For each of 16 point defects in crystals that contain oxygen, the table gives distance to the site's neighbours, change in volume per atom and maximum gap near the Fermi level. The values come from calculations with PBEsol, carried out in VASP 6.6.1.

| crystal | crystal structure | defect | mean distance to neighbours (Å) | change in volume (%) | max. gap near the Fermi level (eV) |
|---|---|---|---|---|---|
| TaAlO4 | Cmmm | Zn-doped, cell of 24 atoms | 2.0640 | 2.4 | 2.08 |
| GeSnO4 | Cmmm | Bi-doped, cell of 24 atoms | 2.1693 | 6.7 | 0.52 |
| HfZn2SnO6 | R3 | In-doped, cell of 40 atoms | 2.1124 | 2.3 | 2.32 |
| ZrSn3O8 | Immm | In-doped, cell of 24 atoms | 2.1513 | 1.4 | 1.83 |
| ScInSi2O7 | C2 | 4.76% N | 1.6795 | 0.6 | 2.09 |
| Ta2O5 | Cmmm | 20% Cl | 2.3495 | 19.1 | 2.24 |
| WO3 | P4/nmm | Mg-doped, cell of 32 atoms | 1.9882 | 1.3 | 1.06 |
| CdHClO | P6_3mc | Al-doped, cell of 32 atoms | 1.8872 | −1.3 | 2.21 |
| ZrHfO4 | I4_1/a | Ti-doped, cell of 24 atoms | 1.8806 | 0.0 | 3.38 |
| Ba2ScNbO6 | Fm-3m | 16.7% Cl | 2.4928 | 10.7 | 2.41 |
| GeO2 | P4_2/mnm | Al-doped, cell of 24 atoms | 1.8963 | −0.3 | 1.99 |
| NbPO5 | P4/nmm | Hf-doped, cell of 28 atoms | 2.0206 | 1.1 | 2.98 |
| ZnAlGaO4 | Imma | Li-doped, cell of 28 atoms | 1.9691 | −0.5 | 3.44 |
| MgZn3O4 | P3m1 | Al-doped, cell of 32 atoms | 1.8144 | 0.0 | 0.99 |
| GaInO3 | R3c | 25% Mo | 2.0984 | 0.0 | 2.07 |
| Mg2GeO4 | spinel | Si-doped, cell of 56 atoms | 1.6792 | −0.8 | 3.38 |

A larger distance to the site's neighbours mostly goes with a larger change in volume per atom in this set. The tendency does not hold in every case. Compare Li-doped ZnAlGaO4 and ScInSi2O7 with 4.76% N: the former has the larger distance to the site's neighbours (1.9691 Å against 1.6795 Å), but its change in volume per atom is smaller (−0.5 % against 0.6 %). The largest change in volume per atom in the table belongs to Ta2O5 with 20% Cl (19.1 %), the smallest change in volume per atom to Al-doped CdHClO (−1.3 %).